Below are 6 crystals of space group P6_3/mmc that contain silicon with their lattice parameter a and density. All values were calculated with rev-vdW-DF2 in VASP.

| crystal | a (Å) | density (g/cm³) |
|---|---|---|
| SiC | 3.10 | 2.3 |
| SiSe2 | 3.51 | 5.0 |
| Si | 3.84 | 2.3 |
| Co2Si | 3.87 | 7.7 |
| Ni2Si | 3.90 | 7.4 |
| Pd2Si | 4.18 | 9.4 |

Of all the crystals here, Pd2Si has the largest lattice parameter a (4.18 Å) and SiC the smallest (3.10 Å). Broadly, the larger the lattice parameter a, the higher the density, though the rule is not strict. Si has a larger lattice parameter a than SiSe2 (3.84 Å against 3.51 Å), but its density, 2.3 g/cm³, is lower than that of SiSe2, 5.0 g/cm³. Compare Si and Co2Si: nearly equal in lattice parameter a (3.84 Å, 3.87 Å), yet clearly apart in density (2.3 g/cm³, 7.7 g/cm³).